# Calculated formation energy, density of states near the Fermi level and volume per atom for crystals of space group P6_3/mmc

The table below lists the formation energy, density of states near the Fermi level and volume per atom of 6 crystals of space group P6_3/mmc, all calculated with revPBE in GPAW. revPBE usually gives volumes slightly larger than measured ones, and therefore densities that are slightly too low.

| crystal | formation energy (eV/atom) | DOS within 0.2 eV of the Fermi level (states/eV per atom) | volume per atom (Å³) |
|---|---|---|---|
| BeInAs | -0.0025 | 0.228 | 21.55 |
| ZrAs | -1.1545 | 0.331 | 20.78 |
| Li2Ga | -0.1886 | 0.358 | 17.01 |
| Ti2Ga | -0.3822 | 1.220 | 16.54 |
| GaMo2 | 0.1045 | 0.880 | 15.59 |
| TaC | -0.4802 | 0.450 | 13.34 |

At the upper end of the range of density of states near the Fermi level lies Ti2Ga with 1.220 states/eV per atom, and at the lower end BeInAs with 0.228 states/eV per atom. Moving to entries with a larger volume per atom, one usually finds that the density of states near the Fermi level is lower. One deviation concerns Ti2Ga and TaC, where the volume per atom is larger for Ti2Ga (16.54 Å³, compared with 13.34 Å³ for TaC) but the density of states near the Fermi level of Ti2Ga (1.220 states/eV per atom) is higher than that of TaC (0.450 states/eV per atom). On average, crystals that contain gallium (3 of them) show a density of states near the Fermi level of 0.819 states/eV per atom, and the others one of 0.336 states/eV per atom.